### Table of transverse speed of sound and volume per atom for crystals of three elements

Below are the calculated transverse speed of sound and volume per atom of 11 crystals of three elements. All values come from PBEsol calculations in VASP.

| crystal | transverse speed of sound (km/s) | volume per atom (Å³) |
|---|---|---|
| BaSeS (Cc) | 1.7 | 30.593 |
| CsPbF3 (cubic perovskite) | 1.7 | 22.251 |
| ZnBe2Cu3 (P-3m1) | 2.8 | 10.543 |
| As2PN5 (Cm) | 4.0 | 10.597 |
| Al8RuOs3 (Immm) | 4.0 | 13.758 |
| Mg2AuAs (Heusler) | 2.2 | 18.288 |
| Mg3H2Cl4 (I4/mmm) | 2.8 | 21.412 |
| ScTi2N3 (Immm) | 6.1 | 9.839 |
| NaMoO2 (R-3m) | 3.9 | 10.228 |
| LiInO2 (I4_1/amd) | 3.1 | 10.908 |
| Cd4TeS3 (Pmm2) | 1.8 | 26.890 |

As a tendency, the transverse speed of sound is lower for the crystals with a larger volume per atom. Al8RuOs3 and ZnBe2Cu3 run against this tendency. The volume per atom is 13.758 Å³ for Al8RuOs3 and 10.543 Å³ for ZnBe2Cu3, but the transverse speed of sound of Al8RuOs3, 4.0 km/s, is higher than that of ZnBe2Cu3, 2.8 km/s.